# Results for crystals of space group R3: volume per atom and elastic constant C13

Below are the volume per atom and elastic constant C13 of 16 crystals of space group R3. All values were calculated with PET-MAD-S 1.6+D3(BJ) in UPET.

| crystal | volume per atom (Å³) | C13 (GPa) |
|---|---|---|
| Ru4Si3Ge | 13.16 | 105.1 |
| Al2Ga3InP6 | 20.90 | 36.6 |
| Ru4Ge3C | 13.40 | 95.6 |
| ZnGeBr6 | 27.44 | 3.7 |
| Na2TiMoO6 | 11.11 | 58.8 |
| ScSbI6 | 39.44 | 4.9 |
| Ru4SiGe3 | 13.85 | 92.6 |
| InSbI6 | 39.82 | 4.8 |
| SbAsI6 | 38.78 | 5.6 |
| BiSbI6 | 41.55 | 5.6 |
| YSbI6 | 41.75 | 4.6 |
| Hf3Si3N8 | 11.43 | 89.2 |
| Na2ZrMoO6 | 11.93 | 79.7 |
| Ru4Ge3Pb | 15.32 | 92.2 |
| Ga3In3WO12 | 11.22 | 140.3 |
| Ru4Ge3Sn | 14.91 | 102.0 |

For elastic constant C13, the extremes were Ga3In3WO12 at 140.3 GPa and ZnGeBr6 at 3.7 GPa. As a tendency, crystals with a higher elastic constant C13 showed a smaller volume per atom. This did not hold for Ru4Ge3Sn and Na2TiMoO6. Ru4Ge3Sn had a higher elastic constant C13 (102.0 GPa, against 58.8 GPa for Na2TiMoO6), and yet its volume per atom was larger: 14.91 Å³ against 11.11 Å³. Taken as a group, the 5 crystals that contain antimony averaged 5.1 GPa in elastic constant C13, the remaining ones 81.4 GPa.